**The change in volume per atom, distance to the site's neighbours and substitution energy of point defects in crystals that contain tantalum**

Here we report calculated change in volume per atom, distance to the site's neighbours and substitution energy for 8 point defects in crystals that contain tantalum. All values come from MACE-MPA-0 calculations run in MACE.

```
crystal  crystal structure                                                             defect  change in volume (%)  mean distance to neighbours (Å)  substitution energy (eV)
Ta4C3                  R3m                                         Cl-doped, cell of 28 atoms                 3.030                           2.4260                     3.860
Ta2N             CdI2 type                                         Se-doped, cell of 27 atoms                 3.787                           2.4189                     3.723
TaN                  P-62m                                          B-doped, cell of 36 atoms                 0.480                           2.1735                     2.201
ScTaMo4              F-43m                                          W-doped, cell of 24 atoms                −0.575                           3.1250                     1.009
TiTaSi4               C2/m                                         Ge-doped, cell of 36 atoms                 0.418                           2.6256                     0.390
TiTaSi2               Immm  Al-doped, +1% biaxial strain in the (010) plane, cell of 32 atoms                −0.061                           2.7799                     0.061
TaRu                  R-3m                                         Nb-doped, cell of 32 atoms                −0.020                           2.8590                     0.050
Ta4NbC5               C2/m                                         Ti-doped, cell of 30 atoms                −0.624                           2.2154                    −0.916
```

Broadly, where the substitution energy is higher, the change in volume per atom is larger too. W-doped ScTaMo4 and Nb-doped TaRu run against this pattern. W-doped ScTaMo4 has the higher substitution energy (1.009 eV vs. 0.050 eV), and still its change in volume per atom, −0.575 %, is smaller than the −0.020 % found for Nb-doped TaRu. Cl-doped Ta4C3 has the highest substitution energy in the table, at 3.860 eV, and Ti-doped Ta4NbC5 has the lowest substitution energy, at −0.916 eV.